# Crystals that contain sulfur compared by elastic constant C33, Young's modulus, elastic constant C11 and elastic constant C44

Each row of the table is one of 13 crystals that contain sulfur, and the columns give the elastic constant C33, Young's modulus, elastic constant C11 and elastic constant C44. These values were obtained by calculation with PET-MAD-S 1.6+D3(BJ) in UPET.

| crystal | structure | C33 (GPa) | Young's modulus (GPa) | C11 (GPa) | C44 (GPa) |
|---|---|---|---|---|---|
| BeCdSeS | P3m1 | 163.96 | 67 | 86 | 22.3 |
| Be2GaCuS4 | I-42m | 136.00 | 122 | 131 | 65.6 |
| Zn2TeS | P3m1 | 121.08 | 73 | 99 | 23.2 |
| CaZrS3 | R32 | 109.92 | 72 | 102 | 34.8 |
| Zn2GaCuS4 | I-42m | 104.91 | 86 | 104 | 46.3 |
| AlCuTeS | P-4 | 90.26 | 75 | 90 | 39.8 |
| Cd7Se2S5 | R3m | 88.58 | 40 | 84 | 12.4 |
| Hg3SeS2 | R3 | 84.45 | 34 | 70 | 9.8 |
| CdHg4S5 | R3m | 82.24 | 32 | 78 | 9.6 |
| KGaTeS | R3m | 59.37 | 40 | 48 | 18.6 |
| GaInSeS | P-6m2 | 38.11 | 46 | 88 | 10.4 |
| Al4TeSe2S | R3m | 30.20 | 44 | 93 | 8.5 |
| AlPSe2S2 | P-4 | 16.41 | 26 | 64 | 11.3 |

Of all the crystals listed, Be2GaCuS4 has the highest elastic constant C11 and KGaTeS the lowest elastic constant C11, with 131 GPa and 48 GPa. As a rough rule, crystals with a higher elastic constant C11 also tend to have a higher Young's modulus.

CdHg4S5 and KGaTeS run against this tendency. CdHg4S5 has the higher elastic constant C11 of the two (78 GPa and 48 GPa), while its Young's modulus is lower (32 GPa and 40 GPa). Group the crystals by whether they contain copper. The 3 that do have a mean elastic constant C11 of 108 GPa, the others one of 81 GPa.

These calculations do not settle whether all of the crystals can be made. Some of them have so far only been studied on paper.